The values in this table were calculated, not taken from elsewhere: volume per atom and minimum direct gap for 15 crystals that contain oxygen, from HSE06 runs in the unnamed code. The mean atomic mass was not a result of the calculations but followed from the formula. Calculations of this kind did not show whether all of these crystals can be made, and some of them exist only on paper.

| crystal | structure | volume per atom (Å³) | mean atomic mass (u) | minimum direct gap (eV) |
|---|---|---|---|---|
| YTaO4 | C2/c | 12.22 | 56 | 5.912 |
| Y2TaN3O | Immm | 13.47 | 60 | 1.212 |
| MgWO4 | P2/c | 10.93 | 45 | 5.040 |
| ScZrTaO6 | P4_2nm | 12.12 | 46 | 5.118 |
| BeO | rock salt | 5.86 | 13 | 10.825 |
| Ba2GeO4 | I4/mmm | 14.76 | 59 | 4.623 |
| Zr2TiGeO8 | Cmm2 | 11.23 | 36 | 3.853 |
| Zr2HfTiO8 | Cmm2 | 12.07 | 45 | 4.368 |
| La2MgHfO6 | R-3 | 13.05 | 58 | 6.371 |
| PbTiO3 | R3m | 12.49 | 61 | 3.654 |
| Sr2SnO4 | Cmce | 14.81 | 51 | 4.813 |
| AlAgO2 | R-3m | 11.03 | 42 | 4.188 |
| SnO2 | rutile | 12.02 | 50 | 2.927 |
| ScTiO3 | Pmn2_1 | 9.72 | 28 | 1.012 |
| Ba3Zr2HfO9 | P-3m1 | 14.67 | 61 | 5.084 |

Crystals with a larger volume per atom mostly had a higher mean atomic mass as well. This did not hold for Sr2SnO4 compared with PbTiO3. With a larger volume per atom of 14.81 Å³ against 12.49 Å³, Sr2SnO4 still had a lower mean atomic mass, 51 u against 61 u. The smallest volume per atom belonged to BeO (5.86 Å³) and the largest volume per atom to Sr2SnO4 (14.81 Å³).